For 6 crystals that contain hafnium, the table gives the elastic constant C44 and Poisson's ratio as calculated with AM05. The calculations were run in VASP.

\begin{tabular}{lrrr}
\hline
crystal & structure & C44 (GPa) & Poisson's ratio \\
\hline
HfGeO4 & I-4m2 & 45.8 & 0.3539 \\
HfPdGe & half-Heusler & 81.2 & 0.3219 \\
HfRu & CsCl type & 87.5 & 0.2878 \\
HfOs & CsCl type & 115.3 & 0.2785 \\
HfC & rock salt & 175.7 & 0.1966 \\
HfNbC2 & P4/mmm & 185.3 & 0.2017 \\
\hline
\end{tabular}

As a general tendency, the elastic constant C44 and the Poisson's ratio move in opposite directions: crystals whose elastic constant C44 is higher usually have a lower Poisson's ratio. HfC and HfNbC2 are one counterexample. The elastic constant C44 of HfNbC2 (185.3 GPa) is higher than that of HfC (175.7 GPa), but the Poisson's ratio of HfNbC2 (0.2017) is higher than that of HfC (0.1966). The highest elastic constant C44 in the table belongs to HfNbC2 (185.3 GPa), and the lowest to HfGeO4 (45.8 GPa).